We calculated the density, formation energy and lattice parameter a of 9 crystals of space group P6_3/mmc that contain nitrogen. The method was PBE, and the program was SIESTA. The results are in the table. The mean atomic mass came from the formula alone, not from the calculations. PBE tends to overestimate volumes a little. The densities are then a little too low.

\begin{tabular}{lrrrr}
\hline
crystal & density (g/cm³) & formation energy (eV/atom) & mean atomic mass (u) & a (Å) \\
\hline
RuMoN2 & 9.3 & -0.1269 & 56.26 & 2.8876 \\
WN & 15.9 & -0.3818 & 98.92 & 2.8641 \\
CrWN2 & 11.7 & -0.5993 & 65.96 & 2.8323 \\
VMo2N3 & 8.1 & -0.8420 & 47.48 & 2.8331 \\
TaMoN2 & 12.0 & -0.8584 & 76.23 & 2.8930 \\
HfMo2N3 & 10.6 & -0.8738 & 68.74 & 2.9312 \\
ZrMoN2 & 8.0 & -1.1033 & 53.80 & 2.9418 \\
Ta2NbN3 & 12.5 & -1.1670 & 82.80 & 2.9300 \\
LuN & 9.8 & -1.8763 & 94.49 & 3.9282 \\
\hline
\end{tabular}

- The formation energy ranged from -1.8763 eV/atom for LuN to -0.1269 eV/atom for RuMoN2.
- A higher formation energy generally went with a smaller lattice parameter a. This was a tendency, not a strict rule.
- RuMoN2 went against this. Its formation energy was higher than that of CrWN2 (-0.1269 eV/atom against -0.5993 eV/atom). Yet its lattice parameter a was larger: 2.8876 Å against 2.8323 Å.